Table entries give the minimum direct gaps for 10 crystals of space group P-3m1. These values come from WC calculations carried out in GPAW. Each crystal structure had first been relaxed using r2SCAN. The mean atomic mass is not a calculated result. It follows directly from the chemical formula.

```
crystal    mean atomic mass (u)  minimum direct gap (eV)
SrZn2As2                   73.6                      0.3
CaMg2Bi2                  101.3                      0.6
CaBe2As2                   41.6                      1.3
SnSiO4                     35.1                      1.9
CsAu3Se2                  147.0                      2.2
CsAu3S2                   131.3                      2.2
CsAu3Te2                  163.2                      2.3
MgHfAl2O6                  35.3                      2.4
YScGa2O6                   36.9                      2.9
CsInMo2O8                  47.3                      4.1
```

Knowing the mean atomic mass of a crystal in this table says little about its minimum direct gap. The minimum direct gap ranges from 0.3 eV for SrZn2As2 to 4.1 eV for CsInMo2O8. The 4 crystals that contain oxygen have a mean minimum direct gap of 2.8 eV. For the others, the mean is 1.5 eV.